# Data for films that contain oxygen: band gap, ionisation energy and electron affinity

The table below lists the band gap, ionisation energy and electron affinity of 9 films that contain oxygen, as I calculated them with LAK in VASP 6.6.1. The structures used here were relaxed beforehand with PBE.

```
crystal,crystal structure,film,band gap (eV),ionisation energy (eV),electron affinity (eV)
CdSnO3(001),Pnma,8.3 Å,1.1,6.9,5.79
MgV2O6(010),C2/m,3.5 Å,2.8,7.8,4.96
SiO2(100),Pna2_1,10.3 Å,2.6,7.3,4.62
Ag2O(111),Pn-3m,8.3 Å,0.7,5.3,4.55
Al2O3(10-11),R-3c,4.0 Å,3.9,7.5,3.55
AlGaO3(100),C2/m,17.7 Å,3.8,7.2,3.40
Bi2SeO2(101),I4/mmm,3.7 Å,2.0,5.3,3.26
MgO(110),rock salt,4.5 Å,1.7,4.7,3.04
SrO(001),rock salt,10.4 Å,2.7,3.8,1.15
```

Of the crystals listed, CdSnO3(001) has the largest electron affinity (5.79 eV) and SrO(001) the smallest electron affinity (1.15 eV). The ionisation energy tends to grow with the electron affinity, with some exceptions.

One deviation concerns CdSnO3(001) and Al2O3(10-11): with 5.79 eV against 3.55 eV, CdSnO3(001) has the larger electron affinity, yet its ionisation energy, 6.9 eV, is lower than the 7.5 eV of Al2O3(10-11). A similar electron affinity does not mean a similar ionisation energy here: SiO2(100) (4.62 eV) and Ag2O(111) (4.55 eV) have an ionisation energy of 7.3 eV and 5.3 eV.